For this exercise we calculated the volume per atom and density of 6 crystals that contain germanium with HSE03, using the unnamed plane-wave code, and collected the results in the table. The mean atomic mass is included for comparison. It is taken from the formula and does not depend on the calculations.

| crystal | volume per atom (Å³) | mean atomic mass (u) | density (g/cm³) |
|---|---|---|---|
| ZnGeO3 (R-3) | 9.90 | 37.2 | 6.2 |
| Ti2GeC (P6_3/mmc) | 13.14 | 45.1 | 5.7 |
| Ti2Pd3MoGe3 (Amm2) | 15.32 | 81.0 | 8.8 |
| Ti2TaPd3Ge3 (Amm2) | 15.54 | 90.4 | 9.7 |
| Ti2Pd3WGe3 (Amm2) | 15.31 | 90.7 | 9.8 |
| AuGe4 (Ccce) | 19.05 | 97.5 | 8.5 |

- No crystal in the table exceeds AuGe4 in volume per atom (19.05 Å³), and none falls below ZnGeO3 (9.90 Å³).
- Compare the volume per atom with the mean atomic mass: where one is larger, the other is usually higher too.
- The tendency does not hold for Ti2Pd3MoGe3 and Ti2Pd3WGe3. The volume per atom of Ti2Pd3MoGe3 is larger, 15.32 Å³ against 15.31 Å³, but its mean atomic mass, 81.0 u, is lower than that of Ti2Pd3WGe3, 90.7 u.